The table below lists band gap and electron affinity for 16 films with (11-20) faces. All values were calculated with PBE+D4 in CP2K 2026.2. All geometries come from a prior relaxation with PBEsol.

\begin{tabular}{lrrrr}
\hline
crystal & crystal structure & film & band gap (eV) & electron affinity (eV) \\
\hline
InCuO2(11-20) & P6\_3/mmc & 5.0 Å & 0.2 & 4.3 \\
Al3Ga2SbAs4(11-20) & R3m & 8.1 Å & 0.9 & 4.2 \\
AlGaPN(11-20) & P3m1 & 5.3 Å & 1.1 & 4.4 \\
InAlN2(11-20) & P3m1 & 9.9 Å & 1.1 & 4.2 \\
GaBP2(11-20) & P3m1 & 3.5 Å & 1.3 & 4.4 \\
GaAlN2(11-20) & R3m & 4.7 Å & 1.4 & 3.9 \\
Ga2AsP(11-20) & P3m1 & 7.8 Å & 1.6 & 3.7 \\
CaSb2O6(11-20) & P-31m & 10.5 Å & 1.7 & 5.4 \\
LiAgF2(11-20) & P6\_3/mmc & 4.4 Å & 2.1 & 4.1 \\
AlBiO3(11-20) & R3c & 8.0 Å & 2.1 & 3.6 \\
BaCa2S3(11-20) & P-3m1 & 8.3 Å & 2.2 & 2.1 \\
CsRbH2(11-20) & R-3m & 4.3 Å & 2.3 & 0.8 \\
Ga2PN(11-20) & R3m & 3.5 Å & 2.4 & 3.3 \\
GaAl3N4(11-20) & P3m1 & 6.3 Å & 2.6 & 3.3 \\
Zn2SeS(11-20) & P3m1 & 5.8 Å & 2.6 & 3.5 \\
CdZnS2(11-20) & P3m1 & 3.9 Å & 2.8 & 3.5 \\
\hline
\end{tabular}

Crystals with a larger electron affinity mostly have a smaller band gap. The trend fails for CaSb2O6(11-20) and Al3Ga2SbAs4(11-20). Of the two, CaSb2O6(11-20) has the larger electron affinity, at 5.4 eV against 4.2 eV. Yet its band gap of 1.7 eV is larger than the 0.9 eV of Al3Ga2SbAs4(11-20). The electron affinity of CaSb2O6(11-20) is the largest in the set (5.4 eV). The electron affinity of CsRbH2(11-20) is the smallest (0.8 eV).